### Point defects in crystals that contain lanthanum: computed maximum atomic spin moment, substitution energy and maximum gap near the Fermi level

For 6 point defects in crystals that contain lanthanum, the maximum atomic spin moment, substitution energy and maximum gap near the Fermi level given here come from PBEsol calculations run in the unnamed code.

\begin{tabular}{lrrrrr}
\hline
crystal & crystal structure & defect & max. spin moment of an atom (μB) & substitution energy (eV) & max. gap near the Fermi level (eV) \\
\hline
LiLa2FeO6 & R-3 & F-doped, cell of 40 atoms & 2.1 & -1.7 & 0.773 \\
La2Ti2O7 & Cmc2\_1 & V-doped, cell of 44 atoms & 0.6 & 2.2 & 2.110 \\
Ba2LaTaO6 & R-3 & Mo-doped, cell of 40 atoms & 0.5 & 3.8 & 2.463 \\
La2O3 & P-3m1 & Eu-doped, cell of 45 atoms & 6.0 & 1.4 & 2.974 \\
LaGaO3 & R-3c & Cd-doped, cell of 30 atoms & 0.1 & 4.6 & 3.269 \\
LaAlO3 & R-3c & Zn-doped, cell of 70 atoms & 0.1 & 6.4 & 3.874 \\
\hline
\end{tabular}

As a rule, though not strictly, substitution energies and maximum gaps near the Fermi level rise together in this table. V-doped La2Ti2O7 and Eu-doped La2O3 go against this tendency: V-doped La2Ti2O7 has the higher substitution energy (2.2 eV against 1.4 eV), yet its maximum gap near the Fermi level is smaller (2.110 eV against 2.974 eV). The maximum gap near the Fermi level ranges from 0.773 eV for F-doped LiLa2FeO6 to 3.874 eV for Zn-doped LaAlO3. The energies refer to neutral defects and to atoms taken from or returned to the pure elements.